We calculated volume per atom, density of states near the Fermi level, density and Fermi velocity for 9 crystals that contain zinc. The method was revPBE. The program was SIESTA 5.4.2. The results are listed below.

```
crystal            volume per atom (Å³)  DOS within 0.2 eV of the Fermi level (states/eV per atom)  density (g/cm³)  mean Fermi velocity (×10⁵ m/s)
Zn2PbBi (Pm)                      25.09                                                       0.41            9.048                           9.377
Zn2PbSb (Pm)                      23.95                                                       0.40            7.968                           9.317
Zn2SnPb (Pm)                      23.69                                                       0.41            8.003                          10.948
YZn (CsCl type)                   23.15                                                       1.14            5.533                           3.049
Zn2PbAs (Pm)                      22.62                                                       0.41            7.576                           8.170
ZnAg (CsCl type)                  16.53                                                       0.25            8.704                          14.110
ScZn2Ru (Heusler)                 15.76                                                       1.09            7.293                           3.294
LiZn (CsCl type)                  14.61                                                       0.31            4.110                          10.879
MnZn (CsCl type)                  14.20                                                       0.72            7.035                           3.373
```

The volume per atom ranges from 14.20 Å³ for MnZn to 25.09 Å³ for Zn2PbBi. Crystals with a higher density mostly have a larger volume per atom as well. ZnAg and Zn2PbSb are one exception to this. The density of ZnAg is higher (8.704 g/cm³ against 7.968 g/cm³). Its volume per atom is smaller (16.53 Å³ against 23.95 Å³). The density in g/cm³ equals 1.6605 times the mean atomic mass in u, divided by the volume per atom in Å³. The mean volume per atom is 23.84 Å³ for the 4 crystals that contain lead. For the remaining crystals it is 16.85 Å³. In Zn2PbAs 22.62 Å³, Zn2PbSb 23.95 Å³, Zn2PbBi 25.09 Å³, one element goes down its group of the periodic table. The volume per atom increases steadily along the series.